# Point defects in crystals that contain zinc: defect formation energy, gap between filled and empty levels and outward shift of the neighbours

For 8 point defects in crystals that contain zinc, the defect formation energy, gap between filled and empty levels and outward shift of the neighbours were calculated with PBEsol using VASP 6.6.1 and are given below.

<table>
<tr><th>crystal</th><th>crystal structure</th><th>defect</th><th>defect formation energy (eV)</th><th>gap between filled and empty levels (eV)</th><th>mean outward shift of neighbours (Å)</th></tr>
<tr><td>ZnCd2HgTe4</td><td>P3m1</td><td>Cd-on-Zn antisite, cell of 32 atoms</td><td>-0.08</td><td>0.23</td><td>0.123</td></tr>
<tr><td>ZnCd3Se4</td><td>P-43m</td><td>Cd-on-Zn antisite, cell of 32 atoms</td><td>0.19</td><td>0.61</td><td>0.162</td></tr>
<tr><td>ZnCd2SeS2</td><td>P3m1</td><td>S vacancy (site 3 of 4), cell of 35 atoms</td><td>2.86</td><td>0.63</td><td>0.069</td></tr>
<tr><td>ZnCd5Te3Se3</td><td>Cm</td><td>Se vacancy (site 2 of 3), cell of 35 atoms</td><td>2.56</td><td>0.79</td><td>-0.250</td></tr>
<tr><td>ZnSiO3</td><td>R32</td><td>O vacancy (4-fold site), cell of 39 atoms</td><td>4.20</td><td>2.77</td><td>-0.224</td></tr>
<tr><td>ZnSiAs2</td><td>I2_12_12_1</td><td>Zn-on-Si antisite, −1% biaxial strain in the (100) plane, cell of 32 atoms</td><td>0.99</td><td>0.00</td><td>0.046</td></tr>
<tr><td>Zn3SeS2</td><td>P3m1</td><td>Se vacancy (site 2 of 2), cell of 35 atoms</td><td>3.26</td><td>1.39</td><td>-0.452</td></tr>
<tr><td>MgZnSe2</td><td>R3m</td><td>Se vacancy (next to 3 Mg and 1 Zn), cell of 27 atoms</td><td>3.47</td><td>1.65</td><td>-0.374</td></tr>
</table>

In most cases, the outward shift of the neighbours is smaller where the defect formation energy is higher. An exception is formed by the O vacancy in ZnSiO3 and the Se vacancy in Zn3SeS2: the O vacancy in ZnSiO3 has the higher defect formation energy (4.20 eV against 3.26 eV), yet its outward shift of the neighbours is larger (-0.224 Å against -0.452 Å). The energies listed are for neutral defects, the atoms being exchanged with the pure elements.